### Surface energy and mean nearest-neighbour distance across a set of films with (10-10) faces

Using UPET with PET-OMAD-S, I calculated the surface energy and mean nearest-neighbour distance of 7 films with (10-10) faces, as listed below.

| crystal | crystal structure | film | surface energy (J/m²) | mean nearest-neighbour distance (Å) |
|---|---|---|---|---|
| CuAu2Sn3(10-10) | P-3m1 | 7.4 Å | 0.709 | 2.653 |
| Li3YBi2(10-10) | P-3m1 | 12.1 Å | 0.846 | 2.833 |
| CuPtSn2(10-10) | P-3m1 | 3.5 Å | 0.940 | 2.605 |
| TaNbN2(10-10) | P-3m1 | 7.5 Å | 2.006 | 2.137 |
| CuRu(10-10) | R-3m | 5.3 Å | 2.349 | 2.494 |
| Nb2CN(10-10) | R-3m | 4.5 Å | 3.063 | 2.031 |
| Ti3CN2(10-10) | P-3m1 | 7.8 Å | 3.520 | 1.976 |

In terms of mean nearest-neighbour distance, Li3YBi2(10-10) was at the top with 2.833 Å and Ti3CN2(10-10) at the bottom with 1.976 Å. The mean nearest-neighbour distance and the surface energy tended to move in opposite directions: where the mean nearest-neighbour distance was larger, the surface energy was mostly lower. One exception was Li3YBi2(10-10): its mean nearest-neighbour distance was larger than that of CuAu2Sn3(10-10) (2.833 Å against 2.653 Å), yet its surface energy was higher (0.846 J/m² against 0.709 J/m²).